## Minimum direct gaps calculated for crystals of space group I4mm

The following table contains calculated values of minimum direct gaps for 9 crystals of space group I4mm. The calculations were carried out in VASP with LDA. The crystal structures used here had been relaxed beforehand with a different method, PBEsol. The mean atomic mass is not calculated in the same way as the other columns. It is obtained from the formula alone.

```json
[
  {"crystal": "HfSnPb2O6", "mean atomic mass (u)": 80.76, "minimum direct gap (eV)": 2.64},
  {"crystal": "ZrTiPb2O6", "mean atomic mass (u)": 64.95, "minimum direct gap (eV)": 2.50},
  {"crystal": "WGeO5", "mean atomic mass (u)": 48.07, "minimum direct gap (eV)": 2.18},
  {"crystal": "WSnO5", "mean atomic mass (u)": 54.65, "minimum direct gap (eV)": 2.16},
  {"crystal": "TaSbO5", "mean atomic mass (u)": 54.67, "minimum direct gap (eV)": 1.97},
  {"crystal": "WSiO5", "mean atomic mass (u)": 41.70, "minimum direct gap (eV)": 1.68},
  {"crystal": "HfWO5", "mean atomic mass (u)": 63.19, "minimum direct gap (eV)": 1.39},
  {"crystal": "TaNbO5", "mean atomic mass (u)": 50.55, "minimum direct gap (eV)": 1.21},
  {"crystal": "Pb5TeSe2S2", "mean atomic mass (u)": 138.57, "minimum direct gap (eV)": 0.31}
]
```

The minimum direct gap ranges from 0.31 eV for Pb5TeSe2S2 to 2.64 eV for HfSnPb2O6. The mean atomic mass does not follow the minimum direct gap in any clear way for the crystals listed here. A single element is replaced by the next one down its group in the series WSiO5 1.68 eV, WGeO5 2.18 eV, WSnO5 2.16 eV. Here the minimum direct gap does not change in one direction throughout.